**Mean nearest-neighbour distance and density: calculated values for crystals with the cubic perovskite structure that contain chlorine**

This table gives calculated values of the mean nearest-neighbour distance and density for 11 crystals with the cubic perovskite structure that contain chlorine, obtained with LAK in VASP.

```
crystal  mean nearest-neighbour distance (Å)  density (g/cm³)
TaClF3                                  2.21            6.703
CsPbCl3                                 3.08            4.017
CsCdCl3                                 2.87            3.927
VClF3                                   2.15            3.803
TiClF3                                  2.16            3.694
KPbCl3                                  3.08            3.170
KCuCl3                                  2.62            3.056
KCdCl3                                  2.83            2.993
NaCdCl3                                 2.83            2.822
LiCdCl3                                 2.82            2.646
KCaCl3                                  2.90            2.014
```

In this set of crystals, density and mean nearest-neighbour distance appear to be unrelated.